The table below lists the maximum atomic spin moment and maximum gap near the Fermi level of 12 point defects in crystals that contain germanium, as calculated with PBEsol in GPAW.

| crystal | crystal structure | defect | max. spin moment of an atom (μB) | max. gap near the Fermi level (eV) |
|---|---|---|---|---|
| TiGeO3 | – | 16.7% Sb, sheet | 0.12 | 1.63 |
| Ge3N4 | I-43d | 6.25% C | 0.23 | 0.70 |
| Rb2GeS3 | C2/m | 16.7% Br | 0.16 | 0.98 |
| GeSnO4 | P-42_1m | 12.5% V | 0.94 | 0.81 |
| MgGeN2 | R3m | N interstitial, cell of 29 atoms | 0.14 | 0.34 |
| MgGeO3 | Cm | Ga-doped, cell of 30 atoms | 0.18 | 1.07 |
| ZnGeO3 | R-3 | In-doped, cell of 40 atoms | 0.05 | 2.05 |
| Sr2GeO4 | Ama2 | Y-doped, cell of 28 atoms | 0.13 | 2.15 |
| Si5GeN8 | I-4 | 6.25% C | 0.23 | 2.19 |
| GeO2 | P3_221 | 16.7% Bi | 0.19 | 2.24 |
| Si2GeN4 | Pm | 12.5% Bi | 0.15 | 1.71 |
| Mg2SiGeO6 | R3 | Mg vacancy (site 2 of 2), cell of 39 atoms | 0.17 | 4.47 |

For this set, the maximum gap near the Fermi level and the maximum atomic spin moment appear to be unrelated. GeSnO4 with 12.5% V shows the largest maximum atomic spin moment in the table (0.94 μB), while the smallest belongs to In-doped ZnGeO3 (0.05 μB).